**Data memo: minimum direct gap and lattice parameter a of crystals with the zinc-blende structure**

Scope: 12 crystals with the zinc-blende structure. Quantities: minimum direct gap and lattice parameter a. Method: optB88-vdW, run in SIESTA 5.4.2. The mean atomic mass is not a calculated result. It follows from the chemical formula.

| crystal | minimum direct gap (eV) | a (Å) | mean atomic mass (u) |
|---|---|---|---|
| BN | 8.85 | 3.642 | 12.41 |
| SiC | 4.65 | 4.413 | 20.05 |
| AlN | 4.25 | 4.414 | 20.49 |
| BP | 3.49 | 4.598 | 20.89 |
| ZnO | 0.91 | 4.601 | 40.69 |
| SnC | 0.52 | 5.143 | 65.36 |
| PbO | 0.68 | 5.689 | 111.60 |
| CdS | 1.07 | 5.930 | 72.23 |
| InP | 0.37 | 5.990 | 72.90 |
| SiSn | 0.15 | 6.113 | 73.40 |
| CdSe | 0.50 | 6.189 | 95.69 |
| CdTe | 0.51 | 6.612 | 120.00 |

The minimum direct gap is largest for BN, at 8.85 eV, and smallest for SiSn, at 0.15 eV. Most crystals with a larger lattice parameter a show a smaller minimum direct gap. The tendency does not hold for CdS and SnC. Although CdS has the larger lattice parameter a, 5.930 Å against 5.143 Å, its minimum direct gap of 1.07 eV is larger than the 0.52 eV of SnC. The minimum direct gap is not monotonic down the group in the series CdS 1.07 eV, CdSe 0.50 eV, CdTe 0.51 eV.